I calculated the elastic constant C44, volume per atom, shear modulus and elastic constant C13 of 18 crystals that contain sodium with PET-OMat-S, running UPET, and set out the values in the table below.

\begin{tabular}{lrrrr}
\hline
crystal & C44 (GPa) & volume per atom (Å³) & shear modulus (GPa) & C13 (GPa) \\
\hline
Na3Sb (P6\_3/mmc) & 7.3 & 29.92 & 11.0 & 3.9 \\
Na4HgSb2 (R-3m) & 3.0 & 34.57 & 7.8 & 4.8 \\
Na4HgAs2 (R-3m) & 6.5 & 28.98 & 11.5 & 7.7 \\
Na5BrCl4 (I4/mmm) & 11.9 & 24.06 & 13.4 & 11.0 \\
Na2Pt (P6\_3/mmc) & 8.1 & 21.66 & 10.7 & 11.3 \\
BaNa2NCl (P4/mmm) & 17.2 & 24.94 & 19.8 & 12.4 \\
NaLi2HfCuSe4 (P-42m) & 5.3 & 26.53 & 7.3 & 15.1 \\
NaMgSb (P4/nmm) & 12.9 & 27.96 & 14.2 & 15.3 \\
Ba2NaLiBi2 (P-62m) & 20.1 & 36.30 & 11.7 & 16.1 \\
NaBiPI (R3m) & 15.2 & 30.10 & 15.8 & 17.4 \\
Na2Al2SiSn (P4mm) & 18.1 & 23.42 & 16.7 & 17.7 \\
NaZnAs (P4/nmm) & 19.6 & 20.95 & 20.1 & 19.2 \\
Ba2NaLiAs2 (P-62m) & 24.1 & 29.55 & 14.4 & 19.9 \\
Na3AuCl4 (I4/mmm) & 9.8 & 22.70 & 10.0 & 23.9 \\
NaAgCl2 (R-3m) & 7.3 & 22.60 & 8.5 & 24.5 \\
NaAl2AgTe4 (I-4) & 13.4 & 33.23 & 8.6 & 28.9 \\
NaSi5 (P-42\_1m) & 36.3 & 18.34 & 46.2 & 30.5 \\
NaCuS (P4/nmm) & 26.7 & 16.90 & 25.9 & 32.7 \\
\hline
\end{tabular}

The shear modulus ranges from 7.3 GPa for NaLi2HfCuSe4 to 46.2 GPa for NaSi5. By and large, shear modulus and elastic constant C44 move in the same direction in this table. Consider Na4HgAs2 and NaAl2AgTe4. The shear modulus is 11.5 GPa for Na4HgAs2 and 8.6 GPa for NaAl2AgTe4, so Na4HgAs2 has the higher shear modulus. Its elastic constant C44, however, is lower: 6.5 GPa, as against 13.4 GPa. I find Na4HgAs2 and Ba2NaLiBi2 almost equal in shear modulus (11.5 GPa and 11.7 GPa), yet far apart in elastic constant C44 (6.5 GPa and 20.1 GPa).